### Results for crystals of space group P-62m that contain germanium: lattice parameters a

For 15 crystals of space group P-62m that contain germanium, lattice parameters a were calculated with r2SCAN in GPAW 26.7.0. The table sums up what came out. Mean atomic mass is listed for reference only. It comes from the formula, not from the calculations.

```
crystal      a (Å)  mean atomic mass (u)
Ti3Co3Si2Ge   6.00                 49.91
Cu2Ge         6.11                 66.57
TiNiGe        6.21                 59.73
Hf3Cu4Ge2     6.35                103.88
Ti3Pt3Si2Ge   6.44                 95.29
Ti3Pd3Si2Ge   6.45                 65.74
Pd3Pt3Si2Ge   6.46                114.81
TiRuGe        6.56                 73.86
HfRhGe        6.58                118.01
TiPdGe        6.59                 75.64
Pt2Ge         6.71                154.26
CaAgGe        7.08                 73.53
V10Si3Ge3     7.18                 50.72
Zr6NiGe2      7.54                 83.48
Ge            8.08                 72.63
```

Ge comes out on top for lattice parameter a with 8.08 Å, while Ti3Co3Si2Ge sits at the bottom with 6.00 Å. We could not find any clear link between mean atomic mass and lattice parameter a in these results.